### Calculated band gaps of crystals of space group I-4 that contain sulfur

The table lists the band gaps of 6 crystals of space group I-4 that contain sulfur, calculated with r2SCAN in VASP 6.6.1. The structures used here come from an earlier relaxation with PBE. Unlike the other columns, the mean atomic mass does not come from the calculations but from the formula.

```
crystal,mean atomic mass (u),band gap (eV)
Li2AlBS4,22.49,3.523
Ga2CdS4,54.30,2.523
Cu2ZnSnS4,54.93,0.350
SiSnS4,45.84,2.643
AlGaAg2S4,55.09,1.806
Ga2HgS4,66.90,1.891
```

- Band gap and mean atomic mass mostly move in opposite directions in this set.
- The trend does not hold for Ga2HgS4 compared with Cu2ZnSnS4. With a band gap of 1.891 eV against 0.350 eV, Ga2HgS4 still has the higher mean atomic mass, 66.90 u against 54.93 u.
- The largest band gap belongs to Li2AlBS4 and the smallest band gap to Cu2ZnSnS4.